Listed below are the calculated change in volume per atom, distance to the site's neighbours and maximum gap near the Fermi level of 10 point defects in crystals that contain zinc. The calculations were done with PBE in Quantum ESPRESSO.

```
crystal       crystal structure                                                               defect  change in volume (%)  mean distance to neighbours (Å)  max. gap near the Fermi level (eV)
Zn3Cd2Te3Se2                R3m                                                              11.1% P                  -3.0                             2.39                                 0.3
Zn3Cd3TeS5                 P3m1                                           Cu-doped, cell of 36 atoms                  -0.8                             2.39                                 0.6
LaZnPO                   P4/nmm  Al-doped, −2.4% biaxial strain in the (001) plane, cell of 32 atoms                  -0.5                             2.63                                 0.8
Mg3ZnO4                  P4/mmm   F-doped, +1.6% biaxial strain in the (001) plane, cell of 32 atoms                   1.9                             2.26                                 1.7
Mg2Zn3O5                    R3m                                            F-doped, cell of 30 atoms                   2.1                             2.22                                 1.1
ZnBeO2                     P3m1                                                             11.1% In                   2.2                             2.09                                 0.5
ZnF2                     rutile                    12.5% Ag, +1.6% biaxial strain in the (001) plane                   2.5                             2.24                                 2.2
MgZn2CdO4                    Pm                                                              12.5% F                   3.3                             2.24                                 0.5
MgZn5O6                      R3                                           In-doped, cell of 24 atoms                   3.5                             2.12                                 0.7
MgZn2O3                    P3m1                                           Sb-doped, cell of 36 atoms                   4.0                             2.18                                 1.1
```

Looking down the table, one sees that the distance to the site's neighbours mostly runs opposite to the change in volume per atom: crystals with a larger change in volume per atom usually have a smaller distance to the site's neighbours. The trend does not hold for MgZn2CdO4 with 12.5% F and ZnBeO2 with 11.1% In. Although MgZn2CdO4 with 12.5% F has the larger change in volume per atom of the two (3.3 % against 2.2 %), its distance to the site's neighbours is larger than that of ZnBeO2 with 11.1% In (2.24 Å against 2.09 Å). For the 5 crystals that contain magnesium, the mean distance to the site's neighbours comes to 2.20 Å. The other crystals give a mean of 2.35 Å.